## Calculated outward shift of the neighbours and maximum shift of a host atom for a set of point defects in crystals that contain oxygen

Listed below are 14 point defects in crystals that contain oxygen together with their outward shift of the neighbours and maximum shift of a host atom. These quantities were computed with MACE-MPA-0, and the calculations were run in MACE 0.3.16.

\begin{tabular}{lrrrr}
\hline
crystal & crystal structure & defect & mean outward shift of neighbours (Å) & max. shift of a host atom (Å) \\
\hline
TiSiO4 & C2/m & O vacancy (next to 3 Si), cell of 35 atoms & 0.23 & 1.12 \\
Y2TaNbO8 & P2 & Ta-on-Y antisite (site 2 of 2), cell of 24 atoms & -0.09 & 0.40 \\
GeO2 & P3\_121 & O vacancy, cell of 26 atoms & -0.28 & 0.40 \\
SnSiO4 & Cmmm & Sn vacancy, +1\% biaxial strain in the (001) plane, cell of 23 atoms & 0.11 & 0.39 \\
Ti2MnNiO6 & R3 & Ti vacancy (3-fold site), cell of 39 atoms & 0.29 & 0.32 \\
TiVO3 & R3c & Ti vacancy, cell of 39 atoms & 0.24 & 0.31 \\
Ba2ZnHgO4 & P4/mmm & O vacancy (6-fold site), +2\% biaxial strain in the (001) plane, cell of 31 atoms & 0.08 & 0.27 \\
MgZn5O6 & P31m & O vacancy (site 2 of 3), cell of 35 atoms & -0.26 & 0.26 \\
CdO & zinc blende & O vacancy, cell of 31 atoms & -0.20 & 0.20 \\
BaSnO3 & Cmmm & O vacancy (site 1 of 2), −1.2\% biaxial strain in the (110) plane, cell of 29 atoms & 0.01 & 0.16 \\
Ta3NbO10 & Pm & O vacancy (site 8 of 10), cell of 27 atoms & 0.14 & 0.16 \\
Mg2ZnO3 & C2/m & Zn vacancy, cell of 35 atoms & 0.11 & 0.13 \\
MgSc2O4 & spinel & O vacancy, cell of 27 atoms & 0.09 & 0.11 \\
ScZnInO4 & R3m & Zn-on-Sc antisite, cell of 28 atoms & 0.02 & 0.06 \\
\hline
\end{tabular}

The maximum shift of a host atom does not follow the outward shift of the neighbours in any recognizable way across the crystals listed.